This table holds calculated band gaps for 11 crystals that contain hafnium. The method is AM05, and the program is Quantum ESPRESSO 7.5. All structures were first relaxed with PBEsol. The calculations here then started from them. Unlike the other columns, the mean atomic mass is taken from the formula alone. AM05 usually gives band gaps smaller than the measured values.

| crystal | mean atomic mass (u) | band gap (eV) |
|---|---|---|
| Hf2N (rutile) | 123.66 | 0.0 |
| Hf3Ge3N8 (Pm) | 61.82 | 1.6 |
| HfHg2 (cubic Laves) | 193.22 | 0.0 |
| Sr2ZrHfN4 (C2/m) | 62.62 | 0.2 |
| HfSnO4 (Cmmm) | 60.20 | 2.3 |
| Zr2HfTiO8 (C222) | 44.73 | 3.1 |
| Zr2HfNbSe8 (Pmm2) | 90.47 | 0.0 |
| HfTi2NbN4 (P2/m) | 52.89 | 0.0 |
| ZrHfTi2O8 (P2) | 41.12 | 2.8 |
| HfTaNb2N4 (R-3m) | 75.16 | 0.0 |
| HfPbO3 (Pnma) | 86.74 | 2.6 |

Crystals with a larger band gap mostly have a lower mean atomic mass. Compare HfPbO3 and HfTi2NbN4. The band gap of HfPbO3 is larger, 2.6 eV against 0.0 eV, but its mean atomic mass is higher: 86.74 u against 52.89 u. Averaged over the 4 crystals that contain oxygen, the band gap is 2.7 eV. Over the remaining ones it is 0.3 eV.